# Lattice parameter a and lattice parameter b for a set of crystals of space group Ibam that contain sulfur

The table lists 8 crystals of space group Ibam that contain sulfur with their lattice parameter a and lattice parameter b. All values were calculated with PBE in VASP 6.6.1.

```
crystal	a (Å)	b (Å)
Ba2SI2	8.70	13.49
Rb2MnS2	7.15	13.30
Sr2SI2	8.27	12.62
Sr2SBr2	7.95	11.62
Cs2CdAu4S4	7.16	11.55
Na2ZnS2	6.47	11.18
KAuS5	8.98	11.03
Sr2SCl2	7.73	10.89
```

In this table, the lattice parameter a and the lattice parameter b show no clear relation.